### Numerical experiment: maximum zone-centre phonon frequency without LO shift, minimum optical phonon frequency and mean nearest-neighbour distance of crystals of space group P3m1

The table lists the maximum zone-centre phonon frequency without LO shift, minimum optical phonon frequency and mean nearest-neighbour distance of 19 crystals of space group P3m1, all calculated with PET-OMAD-S in UPET.

| crystal | max. phonon at Γ, no LO shift (cm⁻¹) | min. optical phonon at Γ (cm⁻¹) | mean nearest-neighbour distance (Å) |
|---|---|---|---|
| Sc3Al2BN6 | 1170.09 | −152.4 | 1.8671 |
| ZrSi4C5 | 878.39 | −34.4 | 1.9140 |
| NbSi7Ge4C4 | 836.45 | −63.2 | 2.0674 |
| YAl2Ga3N6 | 752.25 | 33.0 | 1.9483 |
| Si4Ge3Pb2C3 | 736.65 | 34.5 | 2.1580 |
| Ga3InSb2N6 | 686.15 | −28.4 | 2.0417 |
| Al5InP3N3 | 672.18 | 46.9 | 2.0778 |
| TaMoN | 542.11 | 113.4 | 2.1192 |
| RbAu3IN | 514.12 | 31.5 | 2.3965 |
| AlSbP2 | 468.51 | 42.8 | 2.4343 |
| Si7Sn5 | 443.69 | 19.6 | 2.4818 |
| AlGaIn4P6 | 423.30 | 35.6 | 2.4619 |
| AlCuTe2 | 362.50 | 35.3 | 2.5547 |
| Zn3HgTe2S2 | 303.42 | 19.7 | 2.4553 |
| MgCd2Te2Se | 245.42 | 25.8 | 2.7112 |
| Cu3TeSe2 | 226.43 | −34.6 | 2.4251 |
| Zn4Te3Se | 217.56 | 33.8 | 2.5575 |
| HgCdSe2 | 180.09 | 23.7 | 2.6414 |
| BaSrHgSb2 | 131.75 | 56.0 | 3.1574 |

BaSrHgSb2 shows the largest mean nearest-neighbour distance in the table (3.1574 Å), Sc3Al2BN6 the smallest (1.8671 Å). The maximum zone-centre phonon frequency without LO shift and the mean nearest-neighbour distance broadly run against each other: crystals whose maximum zone-centre phonon frequency without LO shift is higher mostly have a smaller mean nearest-neighbour distance. The tendency fails for Si7Sn5 relative to Cu3TeSe2: the maximum zone-centre phonon frequency without LO shift is higher for Si7Sn5 (443.69 cm⁻¹, as against 226.43 cm⁻¹), whereas the mean nearest-neighbour distance is larger (2.4818 Å, as against 2.4251 Å).

Where the table gives a negative phonon frequency, this is taken to be an imaginary one, signifying that the structure cannot be regarded as stable in this form. These results do not indicate which of the crystals can be prepared. Some of them have so far existed only on paper.